# Calculated volume per atom and net spin moment per atom of crystals that contain potassium

The following table contains calculated volume per atom and net spin moment per atom for 13 crystals that contain potassium. The calculations were done with PBEsol in the unnamed code. I derived the mean atomic mass from the chemical formula, not from the calculations.

```
crystal           structure  volume per atom (Å³)  net moment per atom (μB)  mean atomic mass (u)
K2MnF4               I4/mmm                16.192                      0.00                    30
K2NiF4               I4/mmm                14.706                      0.00                    30
KYCoO3                 Imm2                12.660                      0.17                    39
K2OsBr6               Fm-3m                29.533                      0.22                    83
KNaNiF4                I4mm                13.731                      0.00                    28
KPrH2                 P-3m1                17.423                      0.64                    46
K2CrF4               I4/mmm                16.195                      0.00                    29
KLiMnCl6               P312                25.611                      0.33                    35
KMnIrAs2              I-4m2                20.482                      0.39                    87
KMnF3      cubic perovskite                14.437                      0.00                    30
K6MnCl8               Fm-3m                30.967                      0.33                    38
KEuHfNbO6             F-43m                13.217                      0.70                    56
K2CoSe2                Ibam                27.356                      0.60                    59
```

In general, the net spin moment per atom is larger where the mean atomic mass is higher, though not in every case. This does not hold for K2OsBr6 and KPrH2. Although the mean atomic mass of K2OsBr6 is higher (83 u compared with 46 u), its net spin moment per atom of 0.22 μB is smaller than the 0.64 μB of KPrH2. Separating the 5 crystals that contain fluorine from the rest gives mean net spin moments per atom of 0.00 μB and 0.42 μB, respectively.